### Overview of the calculated minimum direct gaps of crystals that contain selenium

Listed below are the minimum direct gaps of 11 crystals that contain selenium, as calculated with revPBE+D3(BJ) in CP2K. The calculations were carried out on structures that had already been relaxed with PBE+D3(BJ). No calculation is required for the mean atomic mass, which is determined by the formula.

```
crystal       structure  minimum direct gap (eV)  mean atomic mass (u)
Ga3In3Te2Se4         Cm                    0.448                  93.7
Ga4TeSe3           P3m1                    0.498                  80.4
In2TeSe              Cm                    0.279                 109.1
Ga7InSe7S          P3m1                    0.810                  74.2
BiSbSe3            C2/m                    0.170                 113.5
In6Se5S              Cm                    0.425                  93.0
GaIn3Se4             Pm                    0.399                  91.3
GeAsSe             Pnna                    1.332                  75.5
GaIn3Se4             Cm                    0.383                  91.3
P2Se3            P2_1/c                    0.946                  59.8
Ga2SeS              R3m                    1.149                  62.6
```

An inverse relation between mean atomic mass and minimum direct gap is seen: the crystals with a higher mean atomic mass mostly show a smaller minimum direct gap. An exception to this tendency is provided by Ga3In3Te2Se4 and GaIn3Se4 (Cm): Ga3In3Te2Se4 has the higher mean atomic mass of the two (93.7 u against 91.3 u), yet its minimum direct gap (0.448 eV) is larger than that of GaIn3Se4 (Cm) (0.383 eV). When the table is divided into the 6 crystals that contain indium and the others, mean minimum direct gaps of 0.457 eV and 0.819 eV are found, respectively. The minimum direct gap of Ga7InSe7S is 0.810 eV, that of GeAsSe is 1.332 eV, although their mean atomic masses are close, at 74.2 u and 75.5 u.